Below are 11 crystals that contain oxygen with their elastic constant C12 and density of states near the Fermi level, all calculated with PBEsol using VASP.

```
crystal	structure	C12 (GPa)	DOS within 0.2 eV of the Fermi level (states/eV per atom)
KO2	I4/mmm	31	1.60
LiWO3	R-3c	54	0.27
InAuO2	R-3m	82	0.17
GaHgO2	P6_3/mmc	90	0.45
SrCaNb2O6	Fm-3m	95	0.24
MnO	rock salt	109	0.52
BaVO3	cubic perovskite	124	0.34
TaVO4	I-4m2	163	0.49
CdCuO2	P-4m2	213	0.25
HfTi2N2O	I4mm	242	0.46
RhO2	rutile	252	0.59
```

At 252 GPa, the elastic constant C12 of RhO2 is the highest. At 31 GPa, that of KO2 is the lowest. Here the elastic constant C12 does not follow the density of states near the Fermi level in any clear pattern.